## Calculated volume per atom and formation energy of crystals of three elements

The table below lists the volume per atom and formation energy of 12 crystals of three elements, calculated with SevenNet-0 in SevenNet. The mean atomic mass given in the table is not a calculated quantity. It follows directly from the chemical formula.

<table>
<tr><th>crystal</th><th>volume per atom (Å³)</th><th>formation energy (eV/atom)</th><th>mean atomic mass (u)</th></tr>
<tr><td>PbB2C2 (I4/mcm)</td><td>12.7</td><td>0.2827</td><td>51</td></tr>
<tr><td>MnFe2Ni (Pmmm)</td><td>11.8</td><td>0.0346</td><td>56</td></tr>
<tr><td>MnFePd (P3m1)</td><td>12.7</td><td>0.0138</td><td>72</td></tr>
<tr><td>Ru6WMo (P-6m2)</td><td>14.4</td><td>-0.1430</td><td>111</td></tr>
<tr><td>GaInS2 (I222)</td><td>23.9</td><td>-0.4549</td><td>62</td></tr>
<tr><td>Zr2SiGe (Pmn2_1)</td><td>18.4</td><td>-0.8657</td><td>71</td></tr>
<tr><td>MgPdO2 (R-3m)</td><td>10.9</td><td>-1.3080</td><td>41</td></tr>
<tr><td>Y2CdS4 (spinel)</td><td>25.9</td><td>-1.6757</td><td>60</td></tr>
<tr><td>BaZrS3 (P6_3/mmc)</td><td>26.0</td><td>-1.7746</td><td>65</td></tr>
<tr><td>Ti2NO (R-3m)</td><td>9.6</td><td>-2.1514</td><td>31</td></tr>
<tr><td>Ca2PbO4 (Pbam)</td><td>14.3</td><td>-2.1893</td><td>50</td></tr>
<tr><td>LuAgO2 (I4_1/amd)</td><td>13.8</td><td>-2.2391</td><td>79</td></tr>
</table>

No clear relation between formation energy and volume per atom is apparent in this table. Of the crystals in the table, 4 contain oxygen. Their formation energy averages -1.9720 eV/atom, against -0.5728 eV/atom for the others. The highest formation energy in the table belongs to PbB2C2, with 0.2827 eV/atom. At the other end of the range lies LuAgO2, with -2.2391 eV/atom.